Below are 9 point defects in crystals that contain magnesium with their outward shift of the neighbours and maximum gap near the Fermi level. The values come from PBEsol calculations run in VASP 6.6.1.

| crystal | crystal structure | defect | mean outward shift of neighbours (Å) | max. gap near the Fermi level (eV) |
|---|---|---|---|---|
| KMgF3 | cubic perovskite | K vacancy, cell of 39 atoms | 0.07 | 7.2 |
| RbMgBO3 | P6_3/mmc | Mg vacancy, cell of 35 atoms | 0.50 | 4.4 |
| MgZnW2O8 | P2 | Mg-on-W antisite (site 1 of 2), cell of 24 atoms | 0.12 | 3.2 |
| MgSiO3 | Pnma | Si-on-Mg antisite, cell of 40 atoms | 0.08 | 2.8 |
| Mg2Zn3S5 | R3m | Zn-on-Mg antisite (site 2 of 2), cell of 30 atoms | −0.09 | 2.2 |
| Mg3AsP | Pmm2 | As-on-P antisite, cell of 30 atoms | 0.04 | 1.2 |
| MgGa4CdO8 | F-43m | O vacancy (next to 3 Ga and 1 Mg), cell of 27 atoms | −0.02 | 0.9 |
| MgGeN2 | P3m1 | N vacancy (next to 1 Ge), cell of 35 atoms | −0.11 | 0.7 |
| Mg2Pb2Se3S | Cm | S vacancy (next to 2 Mg and 4 Pb), cell of 31 atoms | −0.09 | 0.4 |

In most pairs of crystals, the one with the larger outward shift of the neighbours also has the larger maximum gap near the Fermi level. Compare the Mg-on-W antisite in MgZnW2O8 with the K vacancy in KMgF3. With 0.12 Å against 0.07 Å, the Mg-on-W antisite in MgZnW2O8 has the larger outward shift of the neighbours. Its maximum gap near the Fermi level, however, is smaller, at 3.2 eV against 7.2 eV. The maximum gap near the Fermi level ranges from 0.4 eV for the S vacancy in Mg2Pb2Se3S to 7.2 eV for the K vacancy in KMgF3.